The following table holds calculated minimum optical phonon frequency, volume per atom, maximum zone-centre phonon frequency without LO shift and density for 7 crystals of two elements. SIESTA was used with PBE+SOC for all of them.

| crystal | min. optical phonon at Γ (cm⁻¹) | volume per atom (Å³) | max. phonon at Γ, no LO shift (cm⁻¹) | density (g/cm³) |
|---|---|---|---|---|
| CdO (wurtzite) | 54.8 | 16.952 | 429.95 | 6.3 |
| Li2F (CdI2 type) | 237.8 | 12.199 | 541.41 | 1.5 |
| Ag2O (Pn-3m) | 30.9 | 18.703 | 522.43 | 6.9 |
| Na2F (CdI2 type) | 89.3 | 20.029 | 234.90 | 1.8 |
| ZnO (wurtzite) | 114.4 | 12.296 | 523.65 | 5.5 |
| In2O (Pn-3m) | -85.8 | 23.159 | 264.24 | 5.9 |
| Ag2F (CdI2 type) | 83.7 | 15.383 | 252.82 | 8.4 |

The minimum optical phonon frequency ranges from -85.8 cm⁻¹ for In2O to 237.8 cm⁻¹ for Li2F. Crystals with a higher minimum optical phonon frequency mostly have a smaller volume per atom. Compare Na2F with CdO. Na2F has a minimum optical phonon frequency of 89.3 cm⁻¹, CdO one of 54.8 cm⁻¹. Still, Na2F has a larger volume per atom, with 20.029 Å³ against 16.952 Å³. The mean minimum optical phonon frequency is 28.6 cm⁻¹ for the 4 crystals that contain oxygen. It is 136.9 cm⁻¹ for the others. Check the phonon table for negative frequencies. Each one stands for an imaginary frequency. Their presence means that this form of the structure is not stable.